## Computed elastic constant C13, Young's modulus and elastic constant C12 of crystals of space group P3m1

This entry collects elastic constant C13, Young's modulus and elastic constant C12 of 11 crystals of space group P3m1, each obtained with PET-MAD-S 1.6+D3(BJ) in UPET 0.3.1.

| crystal | C13 (GPa) | Young's modulus (GPa) | C12 (GPa) |
|---|---|---|---|
| Zn3BeS4 | 45.47 | 100.15 | 59 |
| MgZn3S4 | 45.37 | 75.71 | 56 |
| Zn2NCl | 14.80 | 82.33 | 68 |
| SnSeS | 14.47 | 52.75 | 42 |
| Sn3SeS5 | 13.14 | 56.42 | 43 |
| GaIn7TeSe7 | 12.75 | 39.12 | 23 |
| Ge4SeS7 | 12.56 | 62.75 | 58 |
| Zn2PBr | 11.27 | 46.14 | 42 |
| Zr2HfSe3S3 | 10.46 | 58.44 | 24 |
| ZnCd3Br2Cl6 | 10.22 | 28.63 | 27 |
| ZrPI | 7.82 | 52.33 | 24 |

The elastic constant C13 of Zn3BeS4, 45.47 GPa, is the highest elastic constant C13 listed, while that of ZrPI, 7.82 GPa, is the lowest elastic constant C13. In general, the Young's modulus is higher where the elastic constant C13 is higher. The tendency does not hold for SnSeS and Ge4SeS7. With a higher elastic constant C13 (14.47 GPa against 12.56 GPa), SnSeS still has a lower Young's modulus (52.75 GPa against 62.75 GPa). GaIn7TeSe7 and Zr2HfSe3S3 likewise break the trend. The elastic constant C13 of GaIn7TeSe7 is higher, at 12.75 GPa compared with 10.46 GPa, whereas its Young's modulus is lower: 39.12 GPa against 58.44 GPa for Zr2HfSe3S3. Averaged over the 5 crystals that contain zinc, the elastic constant C13 is 25.43 GPa, compared with 11.87 GPa for the rest.